The volume per atom and formation energy given below for 14 crystals that contain zinc were obtained from r2SCAN calculations performed with VASP 6.6.1.

| crystal | structure | volume per atom (Å³) | formation energy (eV/atom) |
|---|---|---|---|
| MgZnSiO4 | C2/m | 10.484 | -2.606 |
| Mg2ZnO3 | P6_3/mmc | 11.078 | -2.519 |
| MgZnSnO4 | Imma | 11.697 | -2.124 |
| MgZnGe2O6 | C2/c | 11.034 | -2.082 |
| MgZnIn4O8 | F-43m | 12.792 | -1.977 |
| Mg2ZnSnO4 | Cmmm | 11.401 | -1.891 |
| Mg5ZnS6 | Cmmm | 17.303 | -1.510 |
| ZnSn2O3 | Cmm2 | 17.654 | -1.319 |
| MgZn2TeSe2 | Cmc2_1 | 25.827 | -0.941 |
| MgZnCd3Te4Se | C222 | 32.233 | -0.688 |
| Sc4Zn2CuIr | R-3m | 17.601 | -0.591 |
| ZnAgAuGeTe4 | P2 | 30.178 | -0.191 |
| ZnSiSbAs | Pc | 24.364 | -0.123 |
| La2Zn6Si3Pb | P-6m2 | 19.590 | -0.111 |

On the whole, the formation energy tends to be higher where the volume per atom is larger. MgZnCd3Te4Se and La2Zn6Si3Pb provide a counterexample. The volume per atom of MgZnCd3Te4Se is larger (32.233 Å³ against 19.590 Å³), but the formation energy of MgZnCd3Te4Se is lower (-0.688 eV/atom against -0.111 eV/atom). Taking the 3 entries that contain tellurium separately, we obtain a mean volume per atom of 29.413 Å³, against 15.000 Å³ for the rest of the table.